For 13 crystals that contain fluorine, the longitudinal speed of sound and bulk modulus listed here were calculated with PET-MAD-S 1.6+D3(BJ), using UPET 0.3.1.

| crystal | longitudinal speed of sound (km/s) | bulk modulus (GPa) |
|---|---|---|
| Rb5KF6 (C2/m) | 3.79 | 34 |
| BaZnSbF (P4/nmm) | 3.67 | 47 |
| NaLi2F3 (Immm) | 6.62 | 67 |
| Ba3SrF8 (Pm-3m) | 4.67 | 65 |
| NbGaF8 (Cmmm) | 4.51 | 41 |
| NbInF8 (Amm2) | 4.27 | 46 |
| Na2LiF3 (Immm) | 6.19 | 60 |
| RbCaF3 (cubic perovskite) | 5.14 | 55 |
| CsYF4 (R-3m) | 4.48 | 57 |
| NaBiF4 (R-3m) | 3.75 | 50 |
| Rb2KF3 (C2/c) | 3.96 | 34 |
| BaSr3F8 (Pm-3m) | 5.09 | 71 |
| YSc2F9 (P-3m1) | 7.10 | 90 |

Broadly, the longitudinal speed of sound and the bulk modulus move in the same direction: the higher the one, the higher the other, with some exceptions. For NbGaF8, the longitudinal speed of sound of 4.51 km/s exceeds the 3.75 km/s of NaBiF4, yet its bulk modulus is lower, 41 GPa against 50 GPa, contrary to the trend. Splitting the table, the 3 crystals that contain rubidium average 41 GPa in bulk modulus, and the rest 59 GPa.